A comparison of formation energy and mean nearest-neighbour distance across crystals of space group P-6m2

Listed below are 18 crystals of space group P-6m2, each with its formation energy and mean nearest-neighbour distance, all calculated with SevenNet-l3i5 as implemented in SevenNet 0.13.0.

| crystal | formation energy (eV/atom) | mean nearest-neighbour distance (Å) |
|---|---|---|
| TiCo6SiGe5 | -0.39 | 2.394 |
| LiY6Ag | 0.08 | 3.373 |
| Al3Cu3Ir2 | -0.37 | 2.482 |
| Ti2TaC3 | -0.65 | 2.108 |
| SrPt2PbO6 | -0.98 | 2.207 |
| Mg2Zn2AgAu | -0.27 | 2.737 |
| Sc2Mn2N3Cl3 | -0.91 | 2.163 |
| LuYIr6B2C2 | -0.29 | 2.352 |
| In2SbAs | 0.02 | 2.945 |
| LiAl2AgO4 | -2.25 | 1.897 |
| Sr4AlGa3Ge4 | -0.52 | 2.809 |
| Y2ZrS2N2 | -1.48 | 2.468 |
| PdPtTe2 | -0.31 | 2.757 |
| ZnGa2PbO6 | -1.08 | 2.059 |
| Y2AlGaO6 | -2.96 | 1.980 |
| Mg14AgSb | -0.05 | 3.107 |
| La2BeAs2Te | -0.95 | 2.586 |
| NiPd2RuGe2 | -0.25 | 2.524 |

The mean nearest-neighbour distance is largest for LiY6Ag, at 3.373 Å, and smallest for LiAl2AgO4, at 1.897 Å. In general, the mean nearest-neighbour distance increases with the formation energy, although the correspondence is not strict. Ti2TaC3 departs from this trend. Its formation energy is higher than that of Y2ZrS2N2 (-0.65 eV/atom against -1.48 eV/atom), yet its mean nearest-neighbour distance is smaller (2.108 Å against 2.468 Å).